The table below gives the minimum direct gap, mean nearest-neighbour distance and ionisation energy of 11 films that contain sulfur. All values were obtained from PBE calculations carried out in GPAW 26.7.0.

```json
[
  {"crystal": "Au2S3(010)", "crystal structure": "Fdd2", "film": "10.8 Å", "minimum direct gap (eV)": 0.3, "mean nearest-neighbour distance (Å)": 2.351, "ionisation energy (eV)": 5.185},
  {"crystal": "Hg2SeS(10-10)", "crystal structure": "P6_3mc", "film": "3.8 Å", "minimum direct gap (eV)": 0.6, "mean nearest-neighbour distance (Å)": 2.537, "ionisation energy (eV)": 5.417},
  {"crystal": "CuAgAs2S2(100)", "crystal structure": "Pmn2_1", "film": "5.8 Å", "minimum direct gap (eV)": 1.1, "mean nearest-neighbour distance (Å)": 2.271, "ionisation energy (eV)": 4.918},
  {"crystal": "AlGaS3(100)", "crystal structure": "C2/m", "film": "7.6 Å", "minimum direct gap (eV)": 1.4, "mean nearest-neighbour distance (Å)": 2.319, "ionisation energy (eV)": 6.029},
  {"crystal": "Pb2SeS(110)", "crystal structure": "P4/mmm", "film": "6.1 Å", "minimum direct gap (eV)": 1.4, "mean nearest-neighbour distance (Å)": 2.741, "ionisation energy (eV)": 4.449},
  {"crystal": "Na3AsS4(001)", "crystal structure": "P-42_1c", "film": "14.4 Å", "minimum direct gap (eV)": 1.7, "mean nearest-neighbour distance (Å)": 2.457, "ionisation energy (eV)": 5.939},
  {"crystal": "Cd2TeS(11-20)", "crystal structure": "–", "film": "8 Å, Te at the surface", "minimum direct gap (eV)": 1.8, "mean nearest-neighbour distance (Å)": 2.597, "ionisation energy (eV)": 5.676},
  {"crystal": "SrMgS2(001)", "crystal structure": "–", "film": "12 Å, Mg at the surface", "minimum direct gap (eV)": 1.9, "mean nearest-neighbour distance (Å)": 2.682, "ionisation energy (eV)": 6.023},
  {"crystal": "GaInS3(010)", "crystal structure": "Cm", "film": "5.8 Å", "minimum direct gap (eV)": 2.0, "mean nearest-neighbour distance (Å)": 2.295, "ionisation energy (eV)": 6.234},
  {"crystal": "Cd4SeS3(010)", "crystal structure": "Cm", "film": "4.2 Å", "minimum direct gap (eV)": 2.3, "mean nearest-neighbour distance (Å)": 2.490, "ionisation energy (eV)": 6.077},
  {"crystal": "SiS2(110)", "crystal structure": "I-42d", "film": "10.0 Å", "minimum direct gap (eV)": 2.5, "mean nearest-neighbour distance (Å)": 2.099, "ionisation energy (eV)": 6.753}
]
```

In general, the ionisation energy tends to be higher where the minimum direct gap is larger. This tendency is not without exceptions. Pb2SeS(110) has a larger minimum direct gap than Hg2SeS(10-10) (1.4 eV against 0.6 eV), yet its ionisation energy is lower (4.449 eV against 5.417 eV). At 2.5 eV, the minimum direct gap of SiS2(110) is the largest in the set. The smallest value, 0.3 eV, belongs to Au2S3(010).